Change in volume per atom and density of states near the Fermi level for a set of zinc-doped crystals: calculated values

For 12 zinc-doped crystals, the change in volume per atom and density of states near the Fermi level were calculated with HSE06 using the unnamed code. The results are collected in the following table.

```json
[
  {"crystal": "Nb", "crystal structure": "bcc", "defect": "Zn-doped, cell of 32 atoms", "change in volume (%)": -0.57, "DOS within 0.4 eV of the Fermi level (states/eV per atom)": 1.09},
  {"crystal": "Ti", "crystal structure": "hcp", "defect": "Zn-doped, cell of 36 atoms", "change in volume (%)": -0.55, "DOS within 0.4 eV of the Fermi level (states/eV per atom)": 0.66},
  {"crystal": "Ru", "crystal structure": "hcp", "defect": "Zn-doped, cell of 36 atoms", "change in volume (%)": 0.19, "DOS within 0.4 eV of the Fermi level (states/eV per atom)": 0.63},
  {"crystal": "Ti10Ga6C", "crystal structure": "P-31m", "defect": "Zn-doped, cell of 51 atoms", "change in volume (%)": 0.04, "DOS within 0.4 eV of the Fermi level (states/eV per atom)": 0.60},
  {"crystal": "Ti3AlC", "crystal structure": "Pm-3m", "defect": "Zn-doped, cell of 40 atoms", "change in volume (%)": -0.09, "DOS within 0.4 eV of the Fermi level (states/eV per atom)": 0.44},
  {"crystal": "La4InTe3", "crystal structure": "I4/mmm", "defect": "Zn-doped, cell of 32 atoms", "change in volume (%)": -0.76, "DOS within 0.4 eV of the Fermi level (states/eV per atom)": 0.38},
  {"crystal": "IrO2", "crystal structure": "rutile", "defect": "Zn-doped, cell of 24 atoms", "change in volume (%)": 0.27, "DOS within 0.4 eV of the Fermi level (states/eV per atom)": 0.32},
  {"crystal": "InNi", "crystal structure": "CsCl type", "defect": "Zn-doped, cell of 32 atoms", "change in volume (%)": -1.27, "DOS within 0.4 eV of the Fermi level (states/eV per atom)": 0.32},
  {"crystal": "TiAlCu2", "crystal structure": "Heusler", "defect": "Zn-doped, cell of 32 atoms", "change in volume (%)": -0.20, "DOS within 0.4 eV of the Fermi level (states/eV per atom)": 0.31},
  {"crystal": "AuSn", "crystal structure": "NiAs type", "defect": "Zn-doped, cell of 32 atoms", "change in volume (%)": -0.34, "DOS within 0.4 eV of the Fermi level (states/eV per atom)": 0.29},
  {"crystal": "Zr5Ga2C3", "crystal structure": "R-3m", "defect": "Zn-doped, cell of 30 atoms", "change in volume (%)": 0.29, "DOS within 0.4 eV of the Fermi level (states/eV per atom)": 0.27},
  {"crystal": "NbN", "crystal structure": "NiAs type", "defect": "Zn-doped, cell of 36 atoms", "change in volume (%)": -0.17, "DOS within 0.4 eV of the Fermi level (states/eV per atom)": 0.19}
]
```

The highest density of states near the Fermi level in the table belongs to Zn-doped Nb (1.09 states/eV per atom), the lowest to Zn-doped NbN (0.19 states/eV per atom). The density of states near the Fermi level and the change in volume per atom do not appear to be related in any systematic way here.